# The formation energy, density and volume per atom of crystals of space group Cc

Here are the formation energy, density and volume per atom I calculated for 11 crystals of space group Cc, using r2SCAN as implemented in the unnamed plane-wave code.

\begin{tabular}{lrrr}
\hline
crystal & formation energy (eV/atom) & density (g/cm³) & volume per atom (Å³) \\
\hline
BaSrIn2O5 & -2.341 & 6.05 & 16.30 \\
YScAlN3 & -1.749 & 4.10 & 13.71 \\
Cs3La3Si2Br4 & -1.322 & 3.99 & 41.34 \\
MgZn3Se4 & -0.988 & 4.71 & 23.62 \\
PdPt3Si4 & -0.655 & 11.13 & 14.99 \\
Ga3AsP2 & -0.500 & 4.55 & 21.04 \\
GaCuTeS & -0.499 & 5.38 & 22.61 \\
AlGaInAs3 & -0.485 & 4.92 & 24.54 \\
In3AsP2 & -0.379 & 5.00 & 26.63 \\
AgHgAsTe3 & -0.082 & 6.89 & 30.76 \\
Si2Ge3Sn & 0.042 & 4.63 & 23.47 \\
\hline
\end{tabular}

Of all the crystals in the table, PdPt3Si4 has the highest density, at 11.13 g/cm³, while Cs3La3Si2Br4 has the lowest, at 3.99 g/cm³. Between the formation energy and the density I can see no clear relation in this table.